Crystals of space group R32 that contain zinc compared by lattice parameter c and volume per atom

We use GPAW 26.7.0 to calculate, with PBE, the lattice parameter c and volume per atom of 6 crystals of space group R32 that contain zinc. The table collects the results.

```json
[
  {"crystal": "Zn5Pb", "c (Å)": 18.607, "volume per atom (Å³)": 19.505},
  {"crystal": "Zn5Sn", "c (Å)": 18.137, "volume per atom (Å³)": 18.533},
  {"crystal": "Zn5Ge", "c (Å)": 17.485, "volume per atom (Å³)": 16.993},
  {"crystal": "ZnSnO3", "c (Å)": 14.378, "volume per atom (Å³)": 11.790},
  {"crystal": "Mg2Zn", "c (Å)": 14.550, "volume per atom (Å³)": 19.749},
  {"crystal": "ZnSiO3", "c (Å)": 12.923, "volume per atom (Å³)": 9.220}
]
```

The lattice parameter c is largest for Zn5Pb and smallest for ZnSiO3: 18.607 Å against 12.923 Å. Where the lattice parameter c is larger, the volume per atom tends to be larger too. The tendency fails for Zn5Sn against Mg2Zn: the lattice parameter c of Zn5Sn is larger (18.137 Å versus 14.550 Å), and still its volume per atom is smaller (18.533 Å³ versus 19.749 Å³). For ZnSnO3 and Mg2Zn, the lattice parameter c is almost equal at 14.378 Å and 14.550 Å, whereas the volume per atom comes to 11.790 Å³ and 19.749 Å³.